Band gap and mean nearest-neighbour distance of films that contain zinc

The table below collects the band gap and mean nearest-neighbour distance for 16 films that contain zinc, computed with PBEsol in VASP.

| crystal | crystal structure | film | band gap (eV) | mean nearest-neighbour distance (Å) |
|---|---|---|---|---|
| ScZnAlO4(11-20) | R3m | 4.8 Å | 2.887 | 1.870 |
| ZnWO4(001) | P2/c | 9.8 Å | 2.849 | 1.846 |
| Mg2Zn3S5(11-20) | R3m | 7.7 Å | 2.802 | 2.304 |
| ZnSnO3(0001) | R-3 | 4.7 Å | 2.534 | 1.929 |
| ZnHgS2(11-20) | P3m1 | 5.9 Å | 1.831 | 2.322 |
| ZnCd2Te3(010) | Imm2 | 6.7 Å | 1.524 | 2.683 |
| Zn2CdO3(010) | Imm2 | 5.0 Å | 1.248 | 1.924 |
| MgZnCdO3(11-20) | P3m1 | 8.3 Å | 1.198 | 1.960 |
| ZnCdO2(11-20) | R3m | 5.0 Å | 1.068 | 1.947 |
| MgZn3Hg2O6(100) | C2 | 15.2 Å | 0.442 | 1.979 |
| ZnGaNi2(110) | P4/mmm | 4.0 Å | 0.000 | 2.467 |
| Hf3ZnGe2(101) | – | 8 Å, Zn at the surface | 0.000 | 2.678 |
| ZnIn2(101) | I4/mcm | 8.4 Å | 0.000 | 2.796 |
| ZnSnTe2(001) | – | 13 Å, Zn at the surface | 0.000 | 2.794 |
| ZnAg3(111) | – | 9 Å, Ag at the surface | 0.000 | 2.805 |
| ZnNiSn2(10-10) | P-3m1 | 3.6 Å | 0.000 | 2.515 |

Most of the time, the crystal with the larger band gap is the one with the smaller mean nearest-neighbour distance. Take Mg2Zn3S5(11-20) and Zn2CdO3(010), though. The band gap of Mg2Zn3S5(11-20) is larger, 2.802 eV to 1.248 eV, but its mean nearest-neighbour distance, at 2.304 Å, is larger than the 1.924 Å of Zn2CdO3(010). If we look down the mean nearest-neighbour distance column, ZnAg3(111) has the largest mean nearest-neighbour distance, 2.805 Å, while ZnWO4(001) has the smallest mean nearest-neighbour distance, 1.846 Å.